For 9 crystals that contain vanadium, the table gives the densities of states near the Fermi level. The calculations used LAK as implemented in VASP. The structures used here had been relaxed with r2SCAN. The mean atomic mass is not a calculated result. It follows from the formula.

```
crystal    structure  DOS within 0.2 eV of the Fermi level (states/eV per atom)  mean atomic mass (u)
Ta2Nb2VN5      P-6m2                                                       0.04                  66.9
VWO5            I4mm                                                       0.33                  45.0
Hf2VWC4         C2/m                                                       0.35                  80.0
Hf2VNiSi4         Pm                                                       0.51                  72.4
VWC2             R3m                                                       0.56                  64.7
V4CrN5          I4/m                                                       0.59                  32.6
Ti3V2N5         Immm                                                       0.64                  31.6
Zr2V3W4Mo       Cmm2                                                       0.93                 116.7
V3Sn           Pm-3n                                                       1.29                  67.9
```

Of all entries, V3Sn has the highest density of states near the Fermi level (1.29 states/eV per atom). Ta2Nb2VN5 has the lowest (0.04 states/eV per atom). We find no clear link between the mean atomic mass and the density of states near the Fermi level here. The mean atomic mass of Ta2Nb2VN5 (66.9 u) is close to that of V3Sn (67.9 u). The density of states near the Fermi level, however, is 0.04 states/eV per atom for Ta2Nb2VN5 and 1.29 states/eV per atom for V3Sn.